# Table of formation energy and band gap for crystals of 5 elements

The table below gives the formation energy and band gap of 15 crystals of 5 elements, calculated with PBEsol in GPAW 26.7.0. The mean atomic mass follows from the formula of each crystal and was not calculated.

```
crystal                 formation energy (eV/atom)  band gap (eV)  mean atomic mass (u)
KBa2Na3Sn2O8 (P1)                            −1.84            1.6                    47
Ba4ZrTi2SnO12 (Pmm2)                         −3.02            2.7                    52
Ba2Ca2Cu3HgO8 (P4/mmm)                       −1.74            0.0                    55
Co2NiPdSi3Ge (Pm)                            −0.54            0.0                    55
ZrHfTi2Si6Ge2 (C2)                           −0.59            0.0                    57
LaLuTaAsO8 (Cm)                              −2.70            2.5                    58
BaNbCrPbO6 (F-43m)                           −2.37            0.6                    59
BaSrZrHfO6 (P4/nmm)                          −3.38            3.4                    59
GaIn2Cu3Se3S3 (P31m)                         −0.40            0.0                    69
Mn2AlInCd2Cu2 (P4mm)                          0.08            0.0                    75
K4AgAuSbP (Cm)                               −0.42            1.0                    77
GaCuHg2Se3S (Cc)                             −0.35            0.0                   100
Cs2GeSnI4Br2 (Pmmm)                          −1.11            0.9                   112
SrHfZnCd3Sb4 (Pm)                            −0.22            0.0                   116
Sn2Pb3Te3SeS (C2)                            −0.38            0.0                   135
```

Here band gap and formation energy tend to go in opposite directions: where the band gap is larger, the formation energy is mostly lower. The tendency does not hold everywhere. Take K4AgAuSbP and Ba2Ca2Cu3HgO8: K4AgAuSbP has the larger band gap, 1.0 eV against 0.0 eV, but its formation energy of −0.42 eV/atom is higher than the −1.74 eV/atom of Ba2Ca2Cu3HgO8.